**Calculated gap between filled and empty levels and maximum atomic spin moment of point defects in crystals that contain chlorine**

For 9 point defects in crystals that contain chlorine, the gap between filled and empty levels and maximum atomic spin moment were calculated with PBEsol in SIESTA 5.4.2 and are given in the table. Structure relaxation had been done separately with r2SCAN.

```
crystal      crystal structure                                      defect  gap between filled and empty levels (eV)  max. spin moment of an atom (μB)
Ca2Br3Cl                    Pm                  Bi-doped, cell of 24 atoms                                     0.759                               0.7
ZrBN2Cl                  I-4m2                   C-doped, cell of 25 atoms                                     0.567                               0.6
LaClO                   P4/nmm                   S-doped, cell of 48 atoms                                     0.298                               0.6
CsRbNi2Cl6               P-6m2  Cl vacancy (site 2 of 2), cell of 29 atoms                                     0.227                               1.4
Mg4AsBr3Cl2              P-62m                                    12.5% Cu                                     0.177                               0.3
Na4AgCl5                  Immm                  Te-doped, cell of 30 atoms                                     0.042                               0.4
Rb3Cr2Cl9             P6_3/mmc                  Ta-doped, cell of 28 atoms                                     0.000                               3.2
Li3ClO                   Pm-3m                   N-doped, cell of 40 atoms                                     0.000                               0.8
InCl3                        –           Zn-doped, sheet, cell of 32 atoms                                     0.000                               0.1
```

Sorting by the gap between filled and empty levels gives no clear order in the maximum atomic spin moment.